Films that contain mercury: surface energy, mean nearest-neighbour distance and ionisation energy

For 13 films that contain mercury we have calculated the surface energy, mean nearest-neighbour distance and ionisation energy with PBE, and the runs were done in VASP. The results are tabulated below.

```
crystal	crystal structure	film	surface energy (J/m²)	mean nearest-neighbour distance (Å)	ionisation energy (eV)
Cd2HgTe3(100)	I-4m2	9.4 Å	0.16	2.817	5.193
CdHg4Te5(100)	I-4m2	4.7 Å	0.10	2.793	5.139
Cd3Hg2Te4Se(100)	I-4m2	9.3 Å	0.17	2.768	5.163
Mg2ZnHgTe4(11-20)	R3m	11.4 Å	0.22	2.742	5.328
Mg2Zn2HgTe5(11-20)	R3m	6.8 Å	0.24	2.702	5.344
HgSe(110)	zinc blende	6.6 Å	0.16	2.656	5.354
ZnCdHgSe3(11-20)	P3m1	8.6 Å	0.18	2.541	5.608
CdHg2S3(11-20)	P3m1	6.3 Å	0.25	2.520	5.701
Zn2Cd2HgS5(11-20)	R3m	8.1 Å	0.26	2.409	5.952
Zn3HgS4(010)	Cm	7.9 Å	0.25	2.327	6.051
BaHgO2(11-20)	R-3m	8.4 Å	0.35	2.143	4.155
ZnHgO2(110)	Cmmm	18.3 Å	0.23	2.044	5.697
TiHgN2(11-20)	P3m1	6.9 Å	0.90	1.916	4.562
```

Of the crystals listed, TiHgN2(11-20) has the highest surface energy, at 0.90 J/m², whilst CdHg4Te5(100) has the lowest, at 0.10 J/m². Taken across the table, the crystals with the higher surface energy mostly show the smaller mean nearest-neighbour distance. Zn2Cd2HgS5(11-20) goes against this: its surface energy is higher than that of ZnHgO2(110) (0.26 J/m² against 0.23 J/m²), yet its mean nearest-neighbour distance is larger (2.409 Å against 2.044 Å).